We calculated band gaps for 17 crystals of space group I-4 with mBJ, using VASP 6.6.1, and put the results in the table below. Before any of this, the crystal structures were relaxed using PBEsol. The mean atomic mass follows directly from the chemical formula, so no calculation was needed for it.

| crystal | band gap (eV) | mean atomic mass (u) |
|---|---|---|
| Al2GaInN4 | 3.1 | 36.8 |
| NaAuRe2O8 | 1.8 | 60.0 |
| ZrHfGeSnO8 | 5.2 | 49.1 |
| Zr2SiGeO8 | 5.3 | 34.3 |
| Zn4SnO5 | 1.8 | 46.0 |
| LiSiBO4 | 9.1 | 15.7 |
| Zr2HfTiO8 | 4.3 | 44.7 |
| Al2AsPO8 | 7.3 | 24.0 |
| AlGa4N5 | 3.3 | 37.6 |
| LiLaW2O8 | 4.9 | 53.5 |
| Al2HgTe4 | 1.6 | 109.3 |
| HfSi4GeN8 | 3.5 | 34.0 |
| LiZnPSe4 | 2.2 | 59.9 |
| SiSnS4 | 2.9 | 45.8 |
| MgAg2GeS4 | 2.2 | 55.1 |
| Al5SbP4 | 2.1 | 38.1 |
| GaNO4 | 7.1 | 24.6 |

Of all the crystals listed, LiSiBO4 comes out with the largest band gap, 9.1 eV, while Al2HgTe4 has the smallest, 1.6 eV. Crystals with a larger band gap mostly have a lower mean atomic mass. It doesn't hold for ZrHfGeSnO8 compared with Al2GaInN4. Its band gap is larger (5.2 eV against 3.1 eV), yet its mean atomic mass, at 49.1 u, is higher than that of Al2GaInN4, at 36.8 u. Likewise, for LiLaW2O8 and Al5SbP4 the band gap is larger for LiLaW2O8 (4.9 eV vs. 2.1 eV), while the mean atomic mass of LiLaW2O8 is higher, 53.5 u against 38.1 u.